Change in volume per atom, distance to the site's neighbours and maximum gap near the Fermi level in a set of point defects in crystals that contain lead

Each row is one of 9 point defects in crystals that contain lead. The change in volume per atom, distance to the site's neighbours and maximum gap near the Fermi level come from calculations with LDA. The program was CP2K.

| crystal | crystal structure | defect | change in volume (%) | mean distance to neighbours (Å) | max. gap near the Fermi level (eV) |
|---|---|---|---|---|---|
| Pb2SeS | P4/mmm | 25% I | 5.373 | 3.1399 | 0.2 |
| Si3PbC4 | P3m1 | Bi-doped, cell of 32 atoms | 4.043 | 2.1981 | 0.2 |
| PbSb2Te4 | R-3m | Br-doped, cell of 28 atoms | 0.235 | 3.0423 | 0.2 |
| SnPb3S4 | Cmmm | Al-doped, cell of 32 atoms | −0.526 | 2.5664 | 0.2 |
| PbO | P6_3mc | Sb-doped, cell of 32 atoms | −0.855 | 2.0989 | 1.1 |
| Pb4SeS3 | Cmmm | 6.25% Al, +1.5% biaxial strain in the (001) plane | −0.940 | 2.6366 | 0.3 |
| RbPb2I5 | I4/mcm | 10% Se | −1.273 | 3.0337 | 1.6 |
| SnPbI4 | R-3m | 25% Te | −6.004 | 2.9788 | 1.2 |
| PbO2 | Pa-3 | 25% Ge | −8.365 | 1.9145 | 1.3 |

3 crystals in the table contain sulfur. Their mean maximum gap near the Fermi level is 0.2 eV. The rest average 0.9 eV. Compare the maximum gap near the Fermi level with the change in volume per atom. In most cases the crystal whose maximum gap near the Fermi level is larger has the smaller change in volume per atom. Compare Sb-doped PbO and Pb4SeS3 with 6.25% Al. Sb-doped PbO has the larger maximum gap near the Fermi level, 1.1 eV against 0.3 eV. But its change in volume per atom, −0.855 %, is larger than the −0.940 % of Pb4SeS3 with 6.25% Al.